This table gives calculated mean nearest-neighbour distance and surface energy of 12 films that contain palladium. The calculations were done with PET-OMat-S in UPET 0.3.1.

| crystal | crystal structure | film | mean nearest-neighbour distance (Å) | surface energy (J/m²) |
|---|---|---|---|---|
| Co2Pd(001) | Immm | 11.9 Å | 2.4957 | 2.5 |
| CoPdSn2(10-10) | P-3m1 | 6.8 Å | 2.5706 | 0.9 |
| PdPt5Si3(100) | C2 | 18.4 Å | 2.4497 | 1.3 |
| CoPdGe2(100) | Pmn2_1 | 8.5 Å | 2.3763 | 1.3 |
| ScPd3(111) | Cu3Au type | 6.8 Å | 2.7843 | 1.4 |
| NiPdSi(10-10) | P-62m | 15.9 Å | 2.3556 | 1.7 |
| Al2Pd3(110) | I4/mmm | 4.4 Å | 2.5181 | 1.2 |
| PdPtSi2(100) | Pmn2_1 | 10.6 Å | 2.4108 | 1.3 |
| Ni2Pd(11-20) | P-3m1 | 4.0 Å | 2.4138 | 1.9 |
| Ni5Pd(100) | C2/m | 6.2 Å | 2.4969 | 2.1 |
| AlPd(110) | CsCl type | 4.3 Å | 2.6076 | 1.1 |
| Fe3Pd2Pt(110) | P4/mmm | 7.7 Å | 2.6236 | 2.0 |

The mean nearest-neighbour distance ranges from 2.3556 Å for NiPdSi(10-10) to 2.7843 Å for ScPd3(111). No consistent trend connects the surface energies to the mean nearest-neighbour distances in this set. Similar mean nearest-neighbour distance does not mean similar surface energy: AlPd(110) and Fe3Pd2Pt(110) have mean nearest-neighbour distances of 2.6076 Å and 2.6236 Å, yet surface energies of 1.1 J/m² and 2.0 J/m².